# Results for crystals of two elements: longitudinal speed of sound, volume per atom, density and Debye temperature

For 12 crystals of two elements, the longitudinal speed of sound, volume per atom, density and Debye temperature were calculated with MACE-MPA-0, using MACE 0.3.16. The results are given in the table below.

| crystal | structure | longitudinal speed of sound (km/s) | volume per atom (Å³) | density (g/cm³) | elastic Debye temperature (K) |
|---|---|---|---|---|---|
| Ag2O | Pn-3m | 3.098 | 18.82 | 6.8 | 91.75 |
| PbSe | rock salt | 3.047 | 30.22 | 7.9 | 178.31 |
| PaSb2 | P4/nmm | 3.715 | 27.31 | 9.6 | 220.69 |
| ThPd3 | P6_3/mmc | 4.186 | 18.71 | 12.2 | 257.54 |
| PdPt | P4/mmm | 4.175 | 15.44 | 16.2 | 257.68 |
| Sn5C3 | P-43m | 4.750 | 20.36 | 6.4 | 271.09 |
| CrN | I4/mmm | 5.565 | 8.65 | 6.3 | 400.78 |
| SiGe | P-3m1 | 5.993 | 21.77 | 3.8 | 404.96 |
| LuAl3 | Cu3Au type | 5.309 | 18.47 | 5.8 | 406.58 |
| Fe3Co2 | C2/m | 6.385 | 11.69 | 8.1 | 494.46 |
| Si13Ge | Cm | 7.706 | 20.62 | 2.5 | 528.87 |
| SiO2 | P3_121 | 6.067 | 13.37 | 2.5 | 565.15 |

In most cases, the crystals with a higher longitudinal speed of sound are also those with a higher Debye temperature. An exception is found in Ag2O and PbSe: although the longitudinal speed of sound of Ag2O is higher (3.098 km/s against 3.047 km/s), its Debye temperature is lower than that of PbSe (91.75 K against 178.31 K). The highest Debye temperature in the table belongs to SiO2, at 565.15 K, and the lowest to Ag2O, at 91.75 K.